# Computed work function and density of states near the Fermi level across films with (100) faces that contain silicon

The table below lists the work function and density of states near the Fermi level of 12 films with (100) faces that contain silicon, all calculated with LDA in CP2K 2026.2. The crystal structures were relaxed beforehand with PBE.

| crystal | crystal structure | film | work function (eV) | DOS within 0.2 eV of the Fermi level (states/eV per atom) |
|---|---|---|---|---|
| CoNiSi4(100) | C2/m | 12.4 Å | 5.0 | 0.27 |
| Si4Ge4SnC(100) | Imm2 | 5.7 Å | 4.6 | 0.32 |
| CoCuSi2(100) | Pmn2_1 | 5.1 Å | 4.7 | 0.46 |
| VCoNiSi6(100) | I4mm | 7.2 Å | 4.8 | 0.48 |
| TiSi(100) | Pnma | 16.3 Å | 3.1 | 0.51 |
| Co2NiSi6(100) | Immm | 7.6 Å | 5.2 | 0.55 |
| Zr2Si3Ge(100) | C2 | 6.7 Å | 4.3 | 0.56 |
| ZrTiSi2(100) | Pmn2_1 | 7.5 Å | 4.0 | 0.61 |
| CaMnSi(100) | P4/nmm | 7.9 Å | 3.4 | 0.63 |
| Fe2SiGe(100) | P2_1 | 4.6 Å | 4.6 | 0.71 |
| TiNiSi(100) | Pnma | 6.2 Å | 4.7 | 0.87 |
| TiVCo2Si2(100) | Pmn2_1 | 3.6 Å | 4.8 | 1.13 |

The work function does not follow the density of states near the Fermi level in any clear way in this set. For the 4 crystals that contain titanium, the mean density of states near the Fermi level is 0.78 states/eV per atom. The rest of the table averages 0.50 states/eV per atom. Looking at the density of states near the Fermi level, the extremes are TiVCo2Si2(100) at 1.13 states/eV per atom and CoNiSi4(100) at 0.27 states/eV per atom.